**Computed mean nearest-neighbour distances of selected crystals of space group C2/m**

The mean nearest-neighbour distances of 14 crystals of space group C2/m were obtained from rVV10 calculations performed with the unnamed code and are collected in the table. The column for the mean atomic mass is given by the formula and does not depend on the calculations.

```
crystal     mean nearest-neighbour distance (Å)  mean atomic mass (u)
MnI2                                      2.910                 102.9
ZrSn2Se2S4                                2.647                  68.3
As4Te3S3                                  2.634                  77.9
TiSn2Te2S4                                2.606                  74.3
Ti2TaSe6                                  2.589                  83.4
GeP                                       2.393                  51.8
SiSCl2                                    2.144                  32.8
NiPS4                                     2.109                  36.3
AlBP2                                     2.032                  24.9
AlB3As4                                   2.031                  44.9
ScB2N3                                    1.573                  18.1
RuC3Br2O3                                 1.558                  38.3
B4PN3                                     1.507                  14.5
NiH2O2                                    1.200                  18.5
```

Among the crystals listed, the mean nearest-neighbour distance is largest for MnI2, at 2.910 Å, and smallest for NiH2O2, at 1.200 Å. The mean nearest-neighbour distance and the mean atomic mass are found to rise together in most cases. ZrSn2Se2S4 goes against this: its mean nearest-neighbour distance is larger than that of Ti2TaSe6 (2.647 Å against 2.589 Å), yet its mean atomic mass is lower (68.3 u against 83.4 u). An exception is likewise recorded for SiSCl2 relative to AlB3As4. The larger mean nearest-neighbour distance belongs to SiSCl2, at 2.144 Å against 2.031 Å, yet a mean atomic mass of 32.8 u is obtained for SiSCl2, which is lower than the 44.9 u of AlB3As4.